Point defects in crystals that contain lead: change in volume per atom and distance to the site's neighbours

This table holds change in volume per atom and distance to the site's neighbours for 12 point defects in crystals that contain lead. The values come from PBEsol calculations run in VASP.

```
crystal   crystal structure                      defect  change in volume (%)  mean distance to neighbours (Å)
Pb3O4              P4_2/mbc  Ga-doped, cell of 28 atoms                −4.573                            2.034
Ni3Pb2S2               R-3m                       25% P                −1.340                            2.180
Si5Pb                  P3m1  Sb-doped, cell of 24 atoms                −0.791                            2.573
SiSn2Pb                Pmm2                      25% In                −1.801                            2.708
PbS               rock salt  Al-doped, cell of 32 atoms                −0.674                            2.737
CdPbTe2                R-3m                    14.3% Al                −2.160                            2.897
CaPbS2                 R-3m  As-doped, cell of 28 atoms                 0.386                            2.907
Nb3Pb                 Pm-3n  Sb-doped, cell of 32 atoms                −0.431                            2.923
CdPbSe2                R-3m  Bi-doped, cell of 28 atoms                −0.120                            2.964
SnPbTeS                 R3m  Ga-doped, cell of 28 atoms                −2.044                            3.001
PbTe              rock salt                    12.5% Sb                −0.986                            3.140
SnPbTe2                Pmma                      25% In                −1.622                            3.187
```

No crystal here exceeds the distance to the site's neighbours of SnPbTe2 with 25% In, which is 3.187 Å, and none falls below that of Ga-doped Pb3O4, which is 2.034 Å. Knowing the change in volume per atom of a crystal in this table tells little about its distance to the site's neighbours. Averaged over the 4 crystals that contain tellurium, the distance to the site's neighbours is 3.056 Å, against 2.628 Å for the rest.